# Crystals that contain nitrogen: longitudinal speed of sound, maximum zone-centre phonon frequency without LO shift and volume per atom

We calculated the longitudinal speed of sound, maximum zone-centre phonon frequency without LO shift and volume per atom of 12 crystals that contain nitrogen with PET-OMAD-S, using UPET 0.3.1, and collect the values below. Unlike the other columns, the mean atomic mass comes from the formula and not from the calculations.

```json
[
  {"crystal": "GaIn4N5 (Imm2)", "longitudinal speed of sound (km/s)": 5.6, "max. phonon at Γ, no LO shift (cm⁻¹)": 610.5, "volume per atom (Å³)": 14.631, "mean atomic mass (u)": 59.90},
  {"crystal": "Zr3Ge3N8 (R-3m)", "longitudinal speed of sound (km/s)": 7.7, "max. phonon at Γ, no LO shift (cm⁻¹)": 770.8, "volume per atom (Å³)": 11.821, "mean atomic mass (u)": 43.12},
  {"crystal": "Ti4MoN5 (R-3m)", "longitudinal speed of sound (km/s)": 8.6, "max. phonon at Γ, no LO shift (cm⁻¹)": 609.2, "volume per atom (Å³)": 9.387, "mean atomic mass (u)": 35.75},
  {"crystal": "Ti3NbN4 (Cmmm)", "longitudinal speed of sound (km/s)": 8.6, "max. phonon at Γ, no LO shift (cm⁻¹)": 619.2, "volume per atom (Å³)": 9.597, "mean atomic mass (u)": 36.57},
  {"crystal": "Hf3Ti2MoN6 (C2/m)", "longitudinal speed of sound (km/s)": 6.6, "max. phonon at Γ, no LO shift (cm⁻¹)": 617.5, "volume per atom (Å³)": 10.504, "mean atomic mass (u)": 67.60},
  {"crystal": "HfNb3CN3 (Pm-3m)", "longitudinal speed of sound (km/s)": 7.1, "max. phonon at Γ, no LO shift (cm⁻¹)": 543.9, "volume per atom (Å³)": 10.823, "mean atomic mass (u)": 63.91},
  {"crystal": "LiTi2N3 (Cmcm)", "longitudinal speed of sound (km/s)": 7.9, "max. phonon at Γ, no LO shift (cm⁻¹)": 795.3, "volume per atom (Å³)": 10.957, "mean atomic mass (u)": 24.12},
  {"crystal": "MgHfAl4N6 (Cm)", "longitudinal speed of sound (km/s)": 7.8, "max. phonon at Γ, no LO shift (cm⁻¹)": 745.7, "volume per atom (Å³)": 11.435, "mean atomic mass (u)": 32.90},
  {"crystal": "YInN2 (P4/nmm)", "longitudinal speed of sound (km/s)": 6.5, "max. phonon at Γ, no LO shift (cm⁻¹)": 589.5, "volume per atom (Å³)": 13.480, "mean atomic mass (u)": 57.94},
  {"crystal": "Al2Ga3InN6 (P-4m2)", "longitudinal speed of sound (km/s)": 7.3, "max. phonon at Γ, no LO shift (cm⁻¹)": 756.4, "volume per atom (Å³)": 11.694, "mean atomic mass (u)": 38.50},
  {"crystal": "TiN (zinc blende)", "longitudinal speed of sound (km/s)": 8.3, "max. phonon at Γ, no LO shift (cm⁻¹)": 555.2, "volume per atom (Å³)": 11.766, "mean atomic mass (u)": 30.94},
  {"crystal": "Sc2AlGaN4 (C2/m)", "longitudinal speed of sound (km/s)": 8.8, "max. phonon at Γ, no LO shift (cm⁻¹)": 654.8, "volume per atom (Å³)": 10.003, "mean atomic mass (u)": 30.33}
]
```

No crystal in the table exceeds the longitudinal speed of sound of Sc2AlGaN4, and none falls below that of GaIn4N5. Crystals with a higher mean atomic mass mostly have a lower longitudinal speed of sound. Compare Ti4MoN5 and LiTi2N3: the mean atomic mass is 35.75 u for Ti4MoN5 and 24.12 u for LiTi2N3, while the longitudinal speed of sound is 8.6 km/s and 7.9 km/s. Against the tendency, the longitudinal speed of sound of Ti4MoN5 is higher. Another exception appears for Ti3NbN4 and MgHfAl4N6. The mean atomic mass of Ti3NbN4 is higher (36.57 u against 32.90 u), while its longitudinal speed of sound of 8.6 km/s is higher than the 7.8 km/s of MgHfAl4N6. Averaged over the 3 crystals that contain indium, the longitudinal speed of sound is 6.5 km/s. The remaining crystals average 7.9 km/s.

These results say nothing about whether every crystal here can be made. Some of them exist only on paper.